# Calculated maximum shift of a host atom, density of states near the Fermi level, outward shift of the neighbours and defect formation energy of carbon vacancies

Shown below are 15 carbon vacancies with their maximum shift of a host atom, density of states near the Fermi level, outward shift of the neighbours and defect formation energy. All values were calculated with r2SCAN using VASP.

```
crystal	crystal structure	defect	max. shift of a host atom (Å)	DOS within 0.4 eV of the Fermi level (states/eV per atom)	mean outward shift of neighbours (Å)	defect formation energy (eV)
Ta2NbC3	P-3m1	C vacancy (next to 6 Ta), cell of 23 atoms	0.04	0.3	0.02	0.842
W4MoC5	Cm	C vacancy (site 5 of 5), cell of 29 atoms	0.05	0.2	0.02	2.789
TaWMo2C4	P3m1	C vacancy (next to 6 Mo), cell of 31 atoms	0.05	0.3	0.03	2.018
Ta4C3	R3m	C vacancy (site 1 of 3), cell of 27 atoms	0.05	0.4	0.02	2.208
Zr3TiC4	Pm-3m	C vacancy (next to 6 Zr), cell of 31 atoms	0.06	0.2	0.06	1.496
TiC	rock salt	C vacancy, cell of 31 atoms	0.08	0.2	0.08	-0.974
ZrTi2C3	P-3m1	C vacancy (next to 6 Ti), cell of 23 atoms	0.09	0.2	0.09	1.248
NbC	rock salt	C vacancy, cell of 31 atoms	0.12	0.4	0.12	-0.975
HfTiCN	P4/mmm	C vacancy, cell of 31 atoms	0.13	0.3	0.10	1.134
TaMoCN	P-6m2	C vacancy, cell of 31 atoms	0.14	0.4	0.08	1.393
Si3C	P-4m2	C vacancy, cell of 31 atoms	0.25	0.2	-0.09	1.716
WSiC2	P3m1	C vacancy (next to 4 W), cell of 31 atoms	0.31	0.3	-0.29	0.034
Si2GeC	Cmm2	C vacancy (site 2 of 2), cell of 31 atoms	0.60	0.1	0.11	1.823
Si2GeSnC2	P3m1	C vacancy (next to 4 Si), cell of 23 atoms	1.33	0.2	-0.25	-0.268
Si5C	P-6m2	C vacancy, cell of 35 atoms	1.58	0.2	-0.23	1.510
```

The maximum shift of a host atom does not follow the defect formation energy in any clear way for these crystals. Among these crystals, the defect formation energy is highest for the C vacancy in W4MoC5 and lowest for the C vacancy in NbC, at 2.789 eV and -0.975 eV respectively.

These are neutral defects, and the stated energies correspond to exchanging atoms with the pure elements.